## Crystals of space group P-4m2: bulk modulus and longitudinal speed of sound

The table lists the bulk modulus and longitudinal speed of sound of 11 crystals of space group P-4m2. All values were calculated with PBE in VASP.

| crystal | bulk modulus (GPa) | longitudinal speed of sound (km/s) |
|---|---|---|
| GaAlN2 | 182.35 | 8.45 |
| SnC3 | 197.02 | 7.68 |
| InBN2 | 204.00 | 7.47 |
| InBP2 | 92.84 | 6.21 |
| Zn2SO | 92.14 | 5.47 |
| Al3GaSb2P2 | 62.53 | 5.41 |
| In2PN | 81.53 | 4.86 |
| InBAs2 | 73.91 | 4.84 |
| Y2NiPtSb2 | 93.07 | 4.42 |
| Cd2SeS | 49.42 | 3.76 |
| HgCdSe2 | 43.56 | 3.11 |

Of all entries, InBN2 has the highest bulk modulus (204.00 GPa) and HgCdSe2 the lowest bulk modulus (43.56 GPa). As a rule, a higher longitudinal speed of sound comes with a higher bulk modulus here, with some exceptions. Al3GaSb2P2 and Y2NiPtSb2 go against this. Al3GaSb2P2 has the higher longitudinal speed of sound (5.41 km/s against 4.42 km/s), yet its bulk modulus is lower (62.53 GPa against 93.07 GPa). Along InBN2 204.00 GPa, InBP2 92.84 GPa, InBAs2 73.91 GPa, where only one element changes down its group, the bulk modulus drops step by step.